### A comparison of lattice parameter a, density and minimum direct gap across crystals of space group Pmm2

The following table lists 6 crystals of space group Pmm2 together with their lattice parameter a, density and minimum direct gap, values that were obtained from PBE calculations carried out in CP2K 2026.2.

```
crystal    a (Å)  density (g/cm³)  minimum direct gap (eV)
ScTaPb2O6   4.04            8.678                     2.67
YTaPb2O6    3.99            7.853                     2.53
LaTaPb2O6   3.99            7.587                     2.10
TaVO5       3.73            5.612                     1.17
SrTiSeO2    3.85            4.440                     1.21
Al4As3P     4.01            3.307                     1.47
```

Within this set, ScTaPb2O6 has the largest minimum direct gap, at 2.67 eV, whereas TaVO5 has the smallest minimum direct gap, at 1.17 eV. On the whole, crystals with a larger lattice parameter a also tend to have a larger minimum direct gap, although the tendency is not without exceptions.

Al4As3P runs against this tendency: its lattice parameter a of 4.01 Å is larger than that of YTaPb2O6 (3.99 Å), yet its minimum direct gap, 1.47 eV, is smaller than the 2.53 eV found for YTaPb2O6. Taken as a group, the 3 crystals that contain lead show a mean minimum direct gap of 2.43 eV, compared with 1.28 eV for the others. Each step down the group in the series ScTaPb2O6 2.67 eV, YTaPb2O6 2.53 eV, LaTaPb2O6 2.10 eV brings a decrease in the minimum direct gap.